**Table of density and mean nearest-neighbour distance for crystals that contain arsenic**

Using UPET with PET-OMat-S, we calculated the density and mean nearest-neighbour distance of 13 crystals that contain arsenic. The table summarises these values.

| crystal | structure | density (g/cm³) | mean nearest-neighbour distance (Å) |
|---|---|---|---|
| Al5GaAs6 | C2/m | 4.776 | 2.645 |
| GaIn2As3 | P3m1 | 5.227 | 2.587 |
| ZnSnAs2 | P-4m2 | 5.271 | 2.536 |
| LaCo2As2 | I4/mmm | 7.742 | 2.520 |
| Al3InAs4 | P-43m | 4.129 | 2.513 |
| AlGa3As2P2 | Pmm2 | 4.180 | 2.420 |
| Al3As8P3 | P-6 | 3.505 | 2.389 |
| Ga4As3N | P3m1 | 5.195 | 2.294 |
| VInAsN | R3m | 5.857 | 2.255 |
| GaB3As4 | P-43m | 5.128 | 2.174 |
| Ga2AsN | P3m1 | 5.469 | 2.121 |
| Al2AsN | Pm | 3.663 | 2.081 |
| As3N5 | Imm2 | 5.182 | 1.842 |

The density does not follow the mean nearest-neighbour distance in any clear way across this table. LaCo2As2 and Al3InAs4 have nearly the same mean nearest-neighbour distance (2.520 Å and 2.513 Å), yet their values of density differ clearly: 7.742 g/cm³ against 4.129 g/cm³.